**Computed effective hole masses, crystals of three elements**

PySCF was used with LDA to calculate the effective hole masses of the 7 crystals of three elements tabulated below. The calculations use structures previously relaxed with a different method, PBE+D3(BJ). The mean atomic mass is not a calculated result. It follows directly from the chemical formula.

\begin{tabular}{lrr}
\hline
crystal & mean atomic mass (u) & hole mass (mₑ) \\
\hline
WMoTe4 (P-6m2) & 132 & 1.1 \\
MoTeSe (Pmma) & 101 & 1.4 \\
WMoSe4 (P-6m2) & 99 & 0.8 \\
W4Se3S5 (P3m1) & 94 & 0.7 \\
WMoS4 (Pm) & 68 & 0.6 \\
WMoS4 (P-6m2) & 68 & 0.6 \\
Sn4SeS7 (Pm) & 65 & 0.7 \\
\hline
\end{tabular}

Sorting the table by effective hole mass shows that the mean atomic mass is mostly higher where the effective hole mass is larger, though not in every case. The trend does not hold for Sn4SeS7 and WMoS4 (Pm). Although Sn4SeS7 has the larger effective hole mass of the two (0.7 mₑ versus 0.6 mₑ), its mean atomic mass of 65 u is lower than that of WMoS4 (Pm) (68 u). The 4 crystals that contain sulfur have a mean effective hole mass of 0.6 mₑ. For the remaining entries the mean is 1.1 mₑ.